**Crystals that contain lanthanum: calculated refractive index at 589 nm and elastic constant C12**

For 6 crystals that contain lanthanum, we calculated the refractive index at 589 nm and elastic constant C12 with PBEsol, using VASP, and collect the results in the following table.

```
crystal	structure	refractive index at 589 nm	C12 (GPa)
LaAlO3	R-3c	2.256	179.6
LaYAl2O6	P4/mmm	2.266	133.8
LaAlO3	cubic perovskite	2.280	131.6
LaYAl2O6	P-3m1	2.079	129.2
LaScAl2O6	P-3m1	2.150	127.1
LaGaO3	cubic perovskite	2.381	124.8
```

Knowing the refractive index at 589 nm of a crystal in this set tells one little about its elastic constant C12. At the two ends of the range in refractive index at 589 nm are LaGaO3, with 2.381, and LaYAl2O6 (P-3m1), with 2.079. Although the refractive index at 589 nm of LaAlO3 (R-3c) (2.256) is close to that of LaYAl2O6 (P4/mmm) (2.266), the two differ clearly in elastic constant C12, with 179.6 GPa and 133.8 GPa.